# Crystals of space group I4mm: elastic constant C13 and minimum optical phonon frequency

The data set covers 7 crystals of space group I4mm. For each crystal it gives elastic constant C13 and minimum optical phonon frequency, calculated with SevenNet-l3i5 using SevenNet.

\begin{tabular}{lrr}
\hline
crystal & C13 (GPa) & min. optical phonon at Γ (cm⁻¹) \\
\hline
FeCoNi & 222.5 & 224 \\
Al4CoNiRh2 & 156.7 & 112 \\
Fe4Ni3 & 121.8 & 86 \\
MnCoNi & 121.5 & 204 \\
Sr3NbAlO7 & 87.2 & 72 \\
BaCuSnSe4 & 23.5 & 21 \\
TiTaNbSi3 & 22.7 & 46 \\
\hline
\end{tabular}

The elastic constant C13 ranges from 22.7 GPa for TiTaNbSi3 to 222.5 GPa for FeCoNi. Crystals with a higher elastic constant C13 mostly have a higher minimum optical phonon frequency as well. Al4CoNiRh2 and MnCoNi are one exception to this. The elastic constant C13 of Al4CoNiRh2 is higher (156.7 GPa against 121.5 GPa). Its minimum optical phonon frequency is lower (112 cm⁻¹ against 204 cm⁻¹). Compare Fe4Ni3 with MnCoNi. Their elastic constants C13 nearly match, at 121.8 GPa and 121.5 GPa. Their minimum optical phonon frequencies do not, at 86 cm⁻¹ and 204 cm⁻¹. The 4 crystals that contain nickel have a mean elastic constant C13 of 155.6 GPa. The others have a mean of 44.5 GPa. Some crystals in this set exist only on paper. Calculations of this kind cannot tell which ones can be made.